## Point defects in crystals that contain aluminium: calculated outward shift of the neighbours, maximum shift of a host atom and maximum gap near the Fermi level

Listed below are 6 point defects in crystals that contain aluminium together with their outward shift of the neighbours, maximum shift of a host atom and maximum gap near the Fermi level, as calculated with PBEsol in GPAW 26.7.0.

| crystal | crystal structure | defect | mean outward shift of neighbours (Å) | max. shift of a host atom (Å) | max. gap near the Fermi level (eV) |
|---|---|---|---|---|---|
| Al2Se3 | Cc | Se vacancy (site 3 of 3), cell of 29 atoms | 0.08 | 1.187 | 1.89 |
| AlH3 | Pnnm | H vacancy (site 2 of 4), cell of 47 atoms | 0.00 | 0.237 | 1.67 |
| AlIn2SbP2 | Imm2 | In-on-Al antisite, cell of 30 atoms | 0.14 | 0.152 | 0.33 |
| AlP | zinc blende | P-on-Al antisite, cell of 32 atoms | 0.02 | 0.022 | 0.92 |
| AlGaInAs3 | P3m1 | Al-on-Ga antisite, cell of 24 atoms | -0.01 | 0.008 | 0.31 |
| AlGa2As3 | I-4m2 | Ga-on-Al antisite, cell of 30 atoms | 0.01 | 0.005 | 0.74 |

The maximum shift of a host atom and the maximum gap near the Fermi level broadly go together: where the maximum shift of a host atom is larger, the maximum gap near the Fermi level is usually larger as well. The tendency breaks down for the In-on-Al antisite in AlIn2SbP2 and the P-on-Al antisite in AlP: the In-on-Al antisite in AlIn2SbP2 has the larger maximum shift of a host atom of the two (0.152 Å against 0.022 Å), yet its maximum gap near the Fermi level (0.33 eV) is smaller than that of the P-on-Al antisite in AlP (0.92 eV). In this set, no crystal exceeds the Se vacancy in Al2Se3 in maximum gap near the Fermi level (1.89 eV), and none falls below the Al-on-Ga antisite in AlGaInAs3 (0.31 eV).